# Crystals that contain lead compared by mean nearest-neighbour distance, density and band gap

The following table gives calculated mean nearest-neighbour distance, density and band gap for 13 crystals that contain lead. The calculations used vdW-DF-cx and were carried out in SIESTA 5.4.2. Unlike the other columns, the mean atomic mass needs no calculation, since the formula alone determines it.

| crystal | mean nearest-neighbour distance (Å) | mean atomic mass (u) | density (g/cm³) | band gap (eV) |
|---|---|---|---|---|
| PbTiO3 (P4mm) | 2.04 | 60.61 | 8.2 | 1.724 |
| HfTi2Pb3O9 (P-3m1) | 2.13 | 69.32 | 9.0 | 2.085 |
| PbZrO3 (cubic perovskite) | 2.25 | 69.28 | 8.0 | 2.303 |
| PbF2 (Pnma) | 2.49 | 81.73 | 8.5 | 4.184 |
| Zn2Pb2As3P (C2) | 2.49 | 100.11 | 6.2 | 0.000 |
| SiGePb2 (C2/m) | 2.57 | 128.78 | 6.8 | 0.000 |
| Li2SnPbS5 (P3m1) | 2.61 | 55.57 | 4.5 | 0.000 |
| Ge2Pb2Se7S (Cm) | 2.64 | 95.38 | 6.5 | 0.000 |
| HgPbS2 (Amm2) | 2.68 | 117.98 | 8.2 | 0.000 |
| PbSnS2 (P4mm) | 2.81 | 97.51 | 6.5 | 0.179 |
| PbSe (Cmcm) | 2.87 | 143.09 | 8.3 | 0.713 |
| Pb4Sb2Te2S5 (R-3m) | 2.97 | 114.45 | 6.8 | 0.256 |
| PbSe (NiAs type) | 3.10 | 143.09 | 8.0 | 0.000 |

Averaged over the 3 crystals that contain oxygen, the band gap is 2.037 eV, compared with 0.533 eV for the remaining crystals. The table shows a positive tendency between band gap and density. A larger band gap mostly comes with a higher density. When Pb4Sb2Te2S5 and HgPbS2 are compared, the tendency is reversed: Pb4Sb2Te2S5 has the larger band gap, 0.256 eV against 0.000 eV, yet its density is lower, 6.8 g/cm³ against 8.2 g/cm³.